### Calculated bulk modulus, shear modulus and Debye temperature of crystals of four elements

Here we look at 11 crystals of four elements. Their bulk modulus, shear modulus and Debye temperature, as listed below, are results of calculations with r2SCAN, performed in the unnamed code.

```
crystal,bulk modulus (GPa),shear modulus (GPa),elastic Debye temperature (K)
LuAlGa2O6 (R3),199.7,91.19,548
GdYSc2O6 (Pmn2_1),177.8,88.97,562
Ba2MgTeO6 (Fm-3m),126.0,79.93,489
Sr2LiReO6 (Fm-3m),105.1,60.29,443
LiLuRhSb (F-43m),110.4,56.99,310
Li5TiAs2N (P4/mmm),65.9,52.79,547
AlIn2BP4 (Cm),83.5,45.11,408
ZnBe3Te2S2 (R3m),70.0,43.84,389
Ga2Ag2TeSe3 (Fmm2),53.5,17.49,197
Cd2HgSe2S (P3m1),53.7,15.13,174
Sc2Ag2TeSe3 (Fmm2),48.5,8.15,143
```

The table suggests a connection between shear modulus and bulk modulus. Crystals with a higher shear modulus usually show a higher bulk modulus as well. The trend does not hold for Sr2LiReO6 and LiLuRhSb. Although the shear modulus of Sr2LiReO6 is higher (60.29 GPa compared with 56.99 GPa), its bulk modulus of 105.1 GPa is lower than the 110.4 GPa of LiLuRhSb. Of the crystals in the table, 3 contain selenium. Their mean shear modulus is 13.59 GPa, whereas the remaining crystals have a mean of 64.89 GPa.